## Crystals that contain barium compared by density and volume per atom

We calculated the density and volume per atom of 6 crystals that contain barium with revPBE in VASP 6.6.1, and the table summarizes the results. Unlike the other columns, the mean atomic mass follows from the chemical formula and needs no calculation.

\begin{tabular}{lrrrr}
\hline
crystal & structure & mean atomic mass (u) & density (g/cm³) & volume per atom (Å³) \\
\hline
BaSb2O6 & P-31m & 53 & 5.242 & 16.78 \\
BaNbSbO6 & P312 & 50 & 4.949 & 16.70 \\
Ba2YNbO6 & P4/mmm & 55 & 5.733 & 16.00 \\
Ba2TiPbO6 & P4/mmm & 63 & 6.831 & 15.21 \\
Ba2NbInO6 & P4/mmm & 58 & 6.252 & 15.36 \\
Ba2YNbO6 & Fm-3m & 55 & 5.768 & 15.90 \\
\hline
\end{tabular}

The density and the mean atomic mass tend to go together in this table: a higher density usually comes with a higher mean atomic mass. Of all the crystals listed, Ba2TiPbO6 has the highest density, at 6.831 g/cm³. The lowest value belongs to BaNbSbO6, at 4.949 g/cm³. Keep in mind that volumes from revPBE tend to be slightly larger than measured ones, which makes the densities slightly too low.